The net spin moments per atom were calculated for 11 crystals of space group P6/mmm. The method is LDA (VWN). The program is FLEUR. The geometries used here were relaxed with another method, PBEsol. Mean atomic mass is fixed by the formula. It is not an output of the calculations.

```
crystal   mean atomic mass (u)  net moment per atom (μB)
Fe3Ge2Pb                  86.7                     0.546
CrB2                      24.5                     0.116
GdCo3B2                   59.3                     1.157
Y3Ni13B2                  58.4                     0.000
GaCo3Ge2                  65.3                     0.068
YMn2Al3                   46.6                     0.768
NbFe6Pb6                 128.6                     1.109
NbFe6Ge6                  66.4                     0.588
YCo5                      63.9                     1.100
FeGe                      64.2                     0.607
LaCo5                     72.3                     1.099
```

In this table, the net spin moment per atom does not follow the mean atomic mass in any clear way. The net spin moment per atom ranges from 0.000 μB for Y3Ni13B2 to 1.157 μB for GdCo3B2.